### Computed volume per atom and density for crystals of space group Cmmm

We calculated the volume per atom and density of 11 crystals of space group Cmmm with PBE, using VASP, and list them in the following table. The mean atomic mass is not a calculated result but follows from the chemical formula.

\begin{tabular}{lrrr}
\hline
crystal & volume per atom (Å³) & density (g/cm³) & mean atomic mass (u) \\
\hline
Ge5Sn & 20.99 & 6.35 & 80.3 \\
Zr2Br3Cl & 25.66 & 4.94 & 76.3 \\
MgSI & 35.55 & 2.85 & 61.1 \\
TiPbO4 & 12.85 & 6.87 & 53.2 \\
Zr2NbC3 & 13.61 & 6.33 & 51.9 \\
Sc6H & 20.91 & 3.07 & 38.7 \\
Al5Ni & 14.98 & 3.58 & 32.3 \\
VAl3N4 & 8.67 & 4.50 & 23.5 \\
CaMg3F8 & 11.20 & 3.27 & 22.1 \\
Be & 9.80 & 1.53 & 9.0 \\
LiBe4 & 10.87 & 1.31 & 8.6 \\
\hline
\end{tabular}

Crystals with a higher mean atomic mass tend to have a larger volume per atom as well. Compared with MgSI, Ge5Sn has a higher mean atomic mass (80.3 u versus 61.1 u) and yet a smaller volume per atom (20.99 Å³ versus 35.55 Å³). The same kind of exception is seen for TiPbO4 relative to Sc6H. The mean atomic mass of TiPbO4 is higher at 53.2 u versus 38.7 u, yet its volume per atom of 12.85 Å³ is smaller than the 20.91 Å³ found for Sc6H. MgSI has the largest volume per atom (35.55 Å³) and VAl3N4 the smallest volume per atom (8.67 Å³).